## Formation energy and band gap calculated for crystals of space group C2/m that contain oxygen

The table below gives formation energy and band gap for 7 crystals of space group C2/m that contain oxygen. All values were obtained from PBEsol calculations carried out in Quantum ESPRESSO.

| crystal | formation energy (eV/atom) | band gap (eV) |
|---|---|---|
| La4SeSO4 | -3.18 | 2.631 |
| Li3Co2NiO6 | -1.50 | 0.000 |
| Hf2GeSnO8 | -2.42 | 1.822 |
| Ba2LaSbO6 | -2.68 | 3.924 |
| Ir3WO8 | -1.16 | 0.000 |
| NaLiMo2O4 | -1.91 | 0.000 |
| LiCrO2 | -2.13 | 1.211 |

- Crystals with a higher formation energy tend to have a smaller band gap, although the trend is not strict.
- An example that departs from the trend is Ba2LaSbO6. Its formation energy of -2.68 eV/atom lies above the -3.18 eV/atom of La4SeSO4, yet its band gap is larger: 3.924 eV against 2.631 eV.
- Of all entries, Ir3WO8 shows the highest formation energy and La4SeSO4 the lowest, at -1.16 eV/atom and -3.18 eV/atom respectively.